This section collects density and mean nearest-neighbour distance for 11 crystals of two elements. The values are results of PBE+D3(BJ)+SOC calculations carried out with SIESTA. The mean atomic mass listed in the table is not a calculated result. It follows directly from the chemical formula.

| crystal | structure | density (g/cm³) | mean nearest-neighbour distance (Å) | mean atomic mass (u) |
|---|---|---|---|---|
| AlN | zinc blende | 3.2 | 1.90 | 20.49 |
| CaF2 | fluorite | 3.2 | 2.37 | 26.02 |
| GaN | zinc blende | 6.0 | 1.96 | 41.87 |
| SrF2 | fluorite | 4.3 | 2.51 | 41.87 |
| BeSe | zinc blende | 4.3 | 2.23 | 43.99 |
| BaF2 | fluorite | 5.0 | 2.67 | 58.44 |
| InN | zinc blende | 6.6 | 2.19 | 64.41 |
| BeTe | zinc blende | 5.1 | 2.43 | 68.31 |
| MgI2 | CdI2 type | 4.6 | 2.93 | 92.70 |
| InAs | zinc blende | 5.4 | 2.66 | 94.87 |
| CsI | rock salt | 3.8 | 3.85 | 129.91 |

When the crystals are compared pairwise, the one with the larger mean nearest-neighbour distance mostly has the higher mean atomic mass too. Not every pair follows the rule. For SrF2 the mean nearest-neighbour distance is 2.51 Å and for InN it is 2.19 Å, yet the mean atomic mass of SrF2 (41.87 u) is lower than that of InN (64.41 u). A further exception appears for BaF2 and BeTe. Here BaF2 has a larger mean nearest-neighbour distance, 2.67 Å compared with 2.43 Å, but a mean atomic mass that is lower, 58.44 u compared with 68.31 u.